### Point defects in crystals that contain scandium: maximum atomic spin moment and maximum gap near the Fermi level

Listed are 10 point defects in crystals that contain scandium and their maximum atomic spin moment and maximum gap near the Fermi level. The calculations used HSEsol and were carried out in VASP 6.6.1. The structures come from an earlier relaxation with PBEsol.

```
crystal	crystal structure	defect	max. spin moment of an atom (μB)	max. gap near the Fermi level (eV)
ScInPN	R3m	P vacancy, cell of 27 atoms	0.4	0.9
Sc2ZnO4	R3m	Ti-doped, cell of 28 atoms	0.9	2.8
Sc2GaN3	P3m1	Sc vacancy (site 2 of 4), cell of 35 atoms	0.5	1.7
LaSc2RuO6	R3	25% Zr	0.9	1.5
Sc2Si2O7	C2/m	25% Mg	0.2	5.7
ScAl2N3	P3m1	N vacancy (next to 1 Al and 3 Sc), cell of 23 atoms	0.1	1.0
Sc2AlInO6	R3	Mg-doped, cell of 40 atoms	0.1	5.2
Sc2AlGaN4	P3m1	N vacancy (next to 1 Al and 3 Sc), cell of 31 atoms	0.1	1.6
ScGaInN3	P3m1	N vacancy (next to 3 In and 3 Sc), cell of 23 atoms	0.1	1.6
ScFeBi2O6	R3	Ti-doped, cell of 30 atoms	4.2	1.4
```

The maximum gap near the Fermi level ranges from 0.9 eV for the P vacancy in ScInPN to 5.7 eV for Sc2Si2O7 with 25% Mg. No clear trend links the maximum gaps near the Fermi level to the maximum atomic spin moments in these data. Of the crystals listed, 5 contain oxygen. Their mean maximum gap near the Fermi level is 3.3 eV, while the remaining crystals average 1.4 eV.